For 7 point defects in crystals that contain copper, the table gives density of states near the Fermi level and change in volume per atom. The values come from HSE06 calculations that I run in the unnamed plane-wave code.

```json
[
  {"crystal": "BeCu2GeSe4", "crystal structure": "I-42m", "defect": "P-doped, cell of 32 atoms", "DOS within 0.4 eV of the Fermi level (states/eV per atom)": 0.166, "change in volume (%)": -1.011},
  {"crystal": "SrCu2O3", "crystal structure": "Cmmm", "defect": "5.56% F", "DOS within 0.4 eV of the Fermi level (states/eV per atom)": 0.227, "change in volume (%)": 0.869},
  {"crystal": "CuAu", "crystal structure": "P4/mmm", "defect": "25% Ag", "DOS within 0.4 eV of the Fermi level (states/eV per atom)": 0.231, "change in volume (%)": 0.246},
  {"crystal": "Cu3Sn", "crystal structure": "P6_3/mmc", "defect": "5.56% Mn", "DOS within 0.4 eV of the Fermi level (states/eV per atom)": 0.233, "change in volume (%)": 1.543},
  {"crystal": "Cu", "crystal structure": "fcc", "defect": "V-doped, cell of 27 atoms", "DOS within 0.4 eV of the Fermi level (states/eV per atom)": 0.279, "change in volume (%)": 1.579},
  {"crystal": "Al2Cu", "crystal structure": "I4/mcm", "defect": "3.12% Li", "DOS within 0.4 eV of the Fermi level (states/eV per atom)": 0.281, "change in volume (%)": -0.064},
  {"crystal": "CuRh2Si", "crystal structure": "Heusler", "defect": "Ru-doped, cell of 32 atoms", "DOS within 0.4 eV of the Fermi level (states/eV per atom)": 0.292, "change in volume (%)": 0.007}
]
```

Of all the crystals here, V-doped Cu comes out with the largest change in volume per atom (1.579 %), while P-doped BeCu2GeSe4 has the smallest (−1.011 %). The change in volume per atom tells you little about the density of states near the Fermi level here. The two show no clear link in this table.